Crystals of space group P4/mmm: density of states near the Fermi level, volume per atom and Fermi velocity

Calculated values of density of states near the Fermi level, volume per atom and Fermi velocity are given for 12 crystals of space group P4/mmm. All calculations were carried out in SIESTA 5.4.2 at the BLYP level.

| crystal | DOS within 0.2 eV of the Fermi level (states/eV per atom) | volume per atom (Å³) | mean Fermi velocity (×10⁵ m/s) |
|---|---|---|---|
| La2ZnAg | 1.11 | 28.64 | 2.94 |
| La2ZnRh | 0.91 | 26.27 | 3.67 |
| La2ZnPd | 1.06 | 27.14 | 3.55 |
| La2ZnPt | 0.95 | 26.91 | 3.77 |
| HfTi3 | 1.88 | 19.19 | 2.68 |
| HfIr | 0.98 | 18.25 | 4.17 |
| La2ZnAu | 0.97 | 28.04 | 3.28 |
| Y2ZnPt | 0.62 | 22.66 | 4.62 |
| TiAl | 0.93 | 16.91 | 3.60 |
| ZrHfN2 | 0.33 | 12.39 | 9.54 |
| VIr | 1.19 | 14.45 | 4.13 |
| CoAgO2 | 1.23 | 11.95 | 1.89 |

Crystals with a higher density of states near the Fermi level tend to have a lower Fermi velocity. Against this tendency, the Fermi velocity of VIr (4.13 ×10⁵ m/s) is higher than that of La2ZnAu (3.28 ×10⁵ m/s), even though the density of states near the Fermi level of VIr (1.19 states/eV per atom) is higher than that of La2ZnAu (0.97 states/eV per atom). The highest density of states near the Fermi level in the table is found for HfTi3 (1.88 states/eV per atom), the lowest for ZrHfN2 (0.33 states/eV per atom).